For this table we calculated the effective electron mass, lattice parameter c and minimum direct gap of 11 crystals of space group R3, using AM05 as implemented in SIESTA.

```
crystal,electron mass (mₑ),c (Å),minimum direct gap (eV)
MgHfBi2O6,0.70,14.3243,3.04
Li2BiAsO6,0.48,14.2527,1.41
MgTiBi2O6,0.81,13.8987,2.61
Zn2GeSnO6,0.19,13.6222,1.19
MgSnBi2O6,0.95,14.3329,3.13
Li2BiSbO6,0.44,14.5088,1.48
Li2MoSnO6,0.87,14.2783,2.11
Li2TaNbO6,1.22,13.7923,3.42
Cd2GeSnO6,0.14,13.5161,0.56
Ga2BN3,0.35,14.7278,2.61
Li2BiPO6,0.54,13.8718,1.15
```

The largest minimum direct gap in this set belongs to Li2TaNbO6 (3.42 eV). The smallest belongs to Cd2GeSnO6 (0.56 eV). There is a general trend in the table for the effective electron mass to be larger where the minimum direct gap is larger. One exception is Ga2BN3. Its minimum direct gap is larger than that of Li2BiPO6 (2.61 eV against 1.15 eV), yet its effective electron mass is smaller (0.35 mₑ against 0.54 mₑ). If you split the table, the 3 crystals that contain magnesium come to a mean minimum direct gap of 2.93 eV, compared with 1.74 eV for the rest.